# Crystals that contain copper, calculated formation energy and density

The table below lists the formation energy and density of 16 crystals that contain copper, as calculated with PET-OMat-S in UPET. The mean atomic mass is determined by the formula alone and does not come from the calculations.

```
crystal            formation energy (eV/atom)  mean atomic mass (u)  density (g/cm³)
AlNiCuAu (F-43m)                      -0.2338                  86.5             10.5
TaAlCoCu (P4mm)                       -0.2557                  82.6             10.2
NiCu (R-3m)                            0.0089                  61.1              9.1
CoCu (NiAs type)                       0.1438                  61.2              9.0
Zn5NiCu4 (P4/mmm)                     -0.1224                  64.0              8.3
Al2NiCu4Ag (R3m)                      -0.1522                  59.3              7.6
CuSbTe2 (R-3m)                        -0.0222                 110.1              7.0
CuAgI2 (I4/mcm)                        0.1209                 106.3              6.5
Cu3SbSe4 (I-42m)                      -0.1842                  78.5              5.6
CuPdSi3Ge (R3m)                       -0.0032                  54.5              5.6
Cu8Se3S5 (P3m1)                       -0.1630                  56.6              5.0
Al3NiCu (I4mm)                        -0.3037                  40.6              5.0
MnCuB8 (C2/m)                          0.1531                  20.5              4.4
CoCu2SiS4 (I-42m)                     -0.4040                  42.8              4.0
VCu3S4 (P-43m)                        -0.6169                  46.2              3.9
ScCuS2 (P-4m2)                        -1.1603                  43.2              3.4
```

Of the crystals listed, AlNiCuAu has the highest density, at 10.5 g/cm³, and ScCuS2 the lowest, at 3.4 g/cm³. For most entries, a higher mean atomic mass is accompanied by a higher density. An exception is found in CuAgI2 and NiCu: CuAgI2 has the higher mean atomic mass of the two (106.3 u against 61.1 u), yet its density is lower than that of NiCu (6.5 g/cm³ against 9.1 g/cm³). CuAgI2 is the less dense of the two although its atoms are heavier. This is explained by the larger volume per atom of CuAgI2, 27.323 Å³ against 11.165 Å³ for NiCu. Since density is the mean atomic mass divided by the volume per atom, the larger volume outweighs the larger mass. The tendency is also not followed by Cu3SbSe4 and Al2NiCu4Ag. For Cu3SbSe4, the mean atomic mass (78.5 u) is higher than for Al2NiCu4Ag (59.3 u), but the density (5.6 g/cm³) is lower than for Al2NiCu4Ag (7.6 g/cm³). Heavier atoms would by themselves give Cu3SbSe4 the higher density. The volume per atom of Cu3SbSe4, 23.279 Å³, is however sufficiently above that of Al2NiCu4Ag, 12.966 Å³, that Cu3SbSe4 is the less dense crystal, as follows from density being mean atomic mass divided by volume per atom. The mean density is 4.1 g/cm³ among the 4 crystals that contain sulfur and 7.4 g/cm³ among those that do not.